The table lists defect formation energy and maximum gap near the Fermi level for 11 point defects in crystals that contain selenium, calculated with PBE in GPAW.

| crystal | crystal structure | defect | defect formation energy (eV) | max. gap near the Fermi level (eV) |
|---|---|---|---|---|
| ZnSe | I-4m2 | Se vacancy, −1% biaxial strain in the (001) plane, cell of 31 atoms | 3.4 | 1.616 |
| MgZn3Se2S2 | P3m1 | Mg vacancy, cell of 31 atoms | 4.3 | 1.547 |
| LiInSe2 | Pna2_1 | In vacancy, cell of 31 atoms | 4.0 | 1.304 |
| Zn3Cd3Se2S4 | P3m1 | Se vacancy (next to 3 Cd and 1 Zn), cell of 35 atoms | 2.0 | 1.142 |
| ZnCd2Se2S | Imm2 | Zn vacancy, cell of 29 atoms | 3.5 | 0.934 |
| Zn3Be2Te3Se2 | R3m | Te-on-Se antisite (next to 4 Be), cell of 30 atoms | 0.4 | 0.929 |
| GaSb3Te4Se2 | – | Te vacancy (site 1 of 4), sheet, cell of 19 atoms | 0.8 | 0.451 |
| Pb4TeSeS2 | R3m | Te-on-S antisite (site 2 of 2), cell of 32 atoms | 0.5 | 0.447 |
| PbSe | rock salt | F interstitial, cell of 33 atoms | -1.7 | 0.444 |
| Pt2TeSe3 | – | Te-on-Se antisite (site 1 of 3), sheet, cell of 24 atoms | 0.0 | 0.389 |
| Cd2HgSeS2 | P3m1 | Cd-on-Hg antisite, cell of 24 atoms | -0.9 | 0.309 |

No crystal here exceeds the maximum gap near the Fermi level of the Se vacancy in ZnSe, which is 1.616 eV, and none falls below that of the Cd-on-Hg antisite in Cd2HgSeS2, which is 0.309 eV. The maximum gap near the Fermi level and the defect formation energy tend to rise together: a larger maximum gap near the Fermi level usually comes with a higher defect formation energy. The tendency does not hold for the Se vacancy in ZnSe and the In vacancy in LiInSe2. The maximum gap near the Fermi level of the Se vacancy in ZnSe is larger, at 1.616 eV against 1.304 eV, but its defect formation energy is lower: 3.4 eV against 4.0 eV. The Zn vacancy in ZnCd2Se2S and the Te-on-Se antisite in Zn3Be2Te3Se2 have nearly the same maximum gap near the Fermi level (0.934 eV and 0.929 eV) but clearly different defect formation energies: 3.5 eV and 0.4 eV. The 5 crystals that contain zinc have a mean maximum gap near the Fermi level of 1.234 eV. The others average 0.557 eV. We treat the defects as neutral, with energies for atoms exchanged with the pure elements.